### Values of minimum direct gaps obtained for crystals that contain sodium

The table below lists the minimum direct gaps of 6 crystals that contain sodium, as calculated with optB88-vdW in CP2K. The crystal structures had been relaxed with PBE before these calculations were made. The mean atomic mass given in the table was not a result of the calculations but followed from the chemical formula.

```
crystal              mean atomic mass (u)  minimum direct gap (eV)
NaScHf2O6 (I-42m)                   52.09                      3.2
NaLi3Ta2Nb2O12 (Cm)                 39.18                      3.5
NaAgO (I4/mmm)                      48.95                      1.4
NaYS2 (R-3m)                        44.00                      3.2
NaGe2N3 (Cmc2_1)                    35.05                      2.5
NaS2 (I-42d)                        29.04                      2.0
```

The minimum direct gap ranged from 1.4 eV for NaAgO to 3.5 eV for NaLi3Ta2Nb2O12. The values did not reveal any clear connection between the mean atomic mass and the minimum direct gap.